Effective hole mass, band gap and effective electron mass for a set of crystals that contain cadmium

For 7 crystals that contain cadmium, the effective hole mass, band gap and effective electron mass were calculated with r2SCAN, using the unnamed code. The values are collected below. These values rest on structures relaxed earlier with PBEsol. The column for mean atomic mass is taken from the formula alone.

| crystal | structure | hole mass (mₑ) | band gap (eV) | mean atomic mass (u) | electron mass (mₑ) |
|---|---|---|---|---|---|
| CdPb3Te4 | R-3m | 0.2 | 0.495 | 156 | 0.140 |
| Zn2CdHgTe2Se2 | Pc | 0.2 | 0.681 | 107 | 0.073 |
| TiCdCu2S4 | I-42m | 1.1 | 0.895 | 52 | 0.852 |
| ZnCdSe2 | P3m1 | 0.4 | 1.252 | 84 | 0.114 |
| Zn2CdHgS4 | P3m1 | 0.4 | 1.256 | 72 | 0.150 |
| MgZn2CdO4 | Pm | 0.7 | 1.294 | 41 | 0.222 |
| CdZnS2 | P3m1 | 0.6 | 1.827 | 60 | 0.188 |

As a tendency, the crystals with the larger band gaps are those with the lower mean atomic masses, with some exceptions. This does not hold for Zn2CdHgS4 against TiCdCu2S4. With 1.256 eV its band gap is larger than the 0.895 eV of TiCdCu2S4, but its mean atomic mass is higher: 72 u compared with 52 u. The mean band gap is 1.326 eV for the 3 crystals that contain sulfur and 0.930 eV for those that do not. Of the crystals in the table, CdZnS2 has the largest band gap, 1.827 eV, and CdPb3Te4 the smallest, 0.495 eV.